## Formation energy, minimum direct gap and mean nearest-neighbour distance: crystals that contain tin

We calculated the formation energy, minimum direct gap and mean nearest-neighbour distance of 10 crystals that contain tin with rSCAN, using VASP. The table collects the results. Mean atomic mass comes straight from the formula, not from the calculations.

```
crystal            formation energy (eV/atom)  minimum direct gap (eV)  mean nearest-neighbour distance (Å)  mean atomic mass (u)
SnO2 (Pbca)                             -1.91                      2.0                                2.042                 50.24
Hf2GeSnO8 (Cmm2)                        -2.84                      3.2                                1.973                 56.36
ZrSnO4 (Pnc2)                           -2.82                      3.8                                2.032                 45.66
Ge3Sn3N8 (R-3m)                          0.04                      0.9                                1.978                 49.01
Ti2SnPbO6 (R-3)                         -2.34                      2.2                                2.001                 51.76
SnSiO4 (I-4)                            -2.27                      4.2                                1.673                 35.13
TiSnO4 (Pnc2)                           -2.62                      3.5                                1.918                 38.43
SnSe2 (Fd-3m)                           -0.41                      0.8                                2.721                 92.22
Ti2SnPb3O9 (Pm)                         -2.26                      2.5                                2.032                 65.34
Ba2ZrSnO6 (Fm-3m)                       -3.11                      4.8                                2.248                 58.06
```

Crystals with a larger mean nearest-neighbour distance mostly have a higher mean atomic mass too. Compare ZrSnO4 and Hf2GeSnO8. The mean nearest-neighbour distance of ZrSnO4 is larger, 2.032 Å against 1.973 Å, but its mean atomic mass is lower: 45.66 u against 56.36 u.